How crystals that contain silicon differ in longitudinal speed of sound and density

Calculations with PBEsol in VASP give the longitudinal speed of sound and density of 7 crystals that contain silicon, collected in the table below.

```
crystal             longitudinal speed of sound (km/s)  density (g/cm³)
HfSiSe (P4/nmm)                                   5.13            9.013
ZrMoSi (Pnma)                                     6.79            7.209
ZnGa2SiAs4 (I-42m)                                5.09            5.019
SiGe2C (P-4m2)                                    6.69            4.727
TiSi2 (Cmcm)                                      8.46            4.139
Sc2TiSiO7 (Cm)                                    8.07            3.429
Mg2TiSiO6 (Cm)                                    7.69            3.385
```

By and large, the higher the longitudinal speed of sound, the lower the density. The tendency has exceptions, among them TiSi2 and Mg2TiSiO6. Although the longitudinal speed of sound of TiSi2 is higher, at 8.46 km/s against 7.69 km/s, its density is higher: 4.139 g/cm³ against 3.385 g/cm³. Looking at density alone, HfSiSe leads with 9.013 g/cm³, and Mg2TiSiO6 trails with 3.385 g/cm³. In longitudinal speed of sound, HfSiSe and ZnGa2SiAs4 hardly differ (5.13 km/s and 5.09 km/s), yet the density of HfSiSe is 9.013 g/cm³ while that of ZnGa2SiAs4 is 5.019 g/cm³.